Calculated values of the shear modulus, mean nearest-neighbour distance and bulk modulus follow for 12 crystals that contain germanium. The method is PET-OMAD-S, and the program is UPET 0.3.1. Mean atomic masses are obtained from the formulas, independently of any calculation.

| crystal | structure | shear modulus (GPa) | mean atomic mass (u) | mean nearest-neighbour distance (Å) | bulk modulus (GPa) |
|---|---|---|---|---|---|
| GeC | zinc blende | 141.6 | 42.3 | 1.976 | 177 |
| KNaAl2Ge2 | P4mm | 15.8 | 43.6 | 2.809 | 24 |
| Ge2SnN4 | P2_1/m | 63.9 | 45.7 | 1.865 | 157 |
| Mg4GePb | P4/mmm | 29.9 | 62.8 | 2.823 | 42 |
| HfSi2Ge3 | Cm | 27.7 | 75.4 | 2.435 | 69 |
| Ge4SnSe4S | C2/m | 30.3 | 75.7 | 2.736 | 58 |
| Mo4SiGe7 | Pm | 108.8 | 76.7 | 2.564 | 170 |
| Sc2GeTe2Se2 | P1 | 28.5 | 82.2 | 2.687 | 48 |
| Sc2GeTe4 | Cccm | 29.0 | 96.1 | 2.885 | 48 |
| PdPtSiGe | Cm | 56.3 | 100.6 | 2.465 | 160 |
| Ge3SnSb4 | P-3m1 | 21.8 | 103.0 | 2.892 | 59 |
| Ge3Pb | P3m1 | 18.4 | 106.3 | 2.541 | 46 |

The highest shear modulus belongs to GeC (141.6 GPa), the lowest shear modulus to KNaAl2Ge2 (15.8 GPa). Crystals with a higher shear modulus mostly have a higher bulk modulus as well. Compare Mg4GePb with Ge3SnSb4: the shear modulus is 29.9 GPa and 21.8 GPa, so Mg4GePb has the higher shear modulus. The bulk modulus of Mg4GePb (42 GPa) is nevertheless lower than that of Ge3SnSb4 (59 GPa).